### Minimum direct gaps of crystals of space group P-3m1

The table holds calculated minimum direct gaps. It covers 14 crystals of space group P-3m1. The calculations used PBE in GPAW. The mean atomic mass is not a calculated result. It follows from the formula.

| crystal | mean atomic mass (u) | minimum direct gap (eV) |
|---|---|---|
| BaAg2Se2 | 102 | 0.5 |
| InAgBr2 | 96 | 1.7 |
| MgPb2S3 | 89 | 0.8 |
| Cs2ZrWCl6 | 75 | 0.4 |
| MgCd2Se2S | 73 | 1.0 |
| Rb2PdC2 | 60 | 1.5 |
| Ba2MgCl6 | 57 | 4.3 |
| Ba3CaNb2O9 | 52 | 2.9 |
| AlGaAg2O4 | 47 | 2.0 |
| SrMg2P2 | 40 | 2.2 |
| Zr2GeO6 | 39 | 2.3 |
| LiGaS2 | 35 | 2.0 |
| LaSc2AlO6 | 35 | 3.1 |
| Mg2SiO4 | 20 | 2.9 |

In most cases a higher mean atomic mass goes with a smaller minimum direct gap. This is a tendency, not a law. Compare Ba2MgCl6 and LiGaS2. The mean atomic mass of Ba2MgCl6 is higher: 57 u against 35 u. But its minimum direct gap is larger: 4.3 eV against 2.0 eV.

Not every crystal here has been made. Calculations of this kind cannot tell which ones can be.